# Computed band gap and formation energy in crystals that contain nitrogen

For this exercise I calculated the band gap and formation energy of 8 crystals that contain nitrogen with PBE, running Quantum ESPRESSO, and collected the results in the table below. Unlike the other columns, the mean atomic mass needs no calculation beyond the formula.

```
crystal,band gap (eV),mean atomic mass (u),formation energy (eV/atom)
Al5InN6 (C2/m),3.24,28,-0.84
Al3GaIn2P2N4 (P1),1.37,42,-0.50
GaB2PN2 (P3m1),0.79,25,-0.35
Li2AlAgN2 (Pmn2_1),0.37,29,-0.40
Fe2Rh2N (P4/mmm),0.00,66,0.04
ZrNb2N3 (P-3m1),0.00,53,-1.24
TiNb2CN2 (I4mm),0.00,46,-1.10
Ni2BrN (P3m1),0.00,53,0.24
```

I see a tendency for band gap and mean atomic mass to move in opposite directions, with some exceptions. There are exceptions, such as Al5InN6 and GaB2PN2: Al5InN6 has the larger band gap (3.24 eV against 0.79 eV), yet its mean atomic mass is higher (28 u against 25 u). Averaged over the 3 crystals that contain aluminium, the band gap is 1.66 eV, against 0.16 eV for the rest.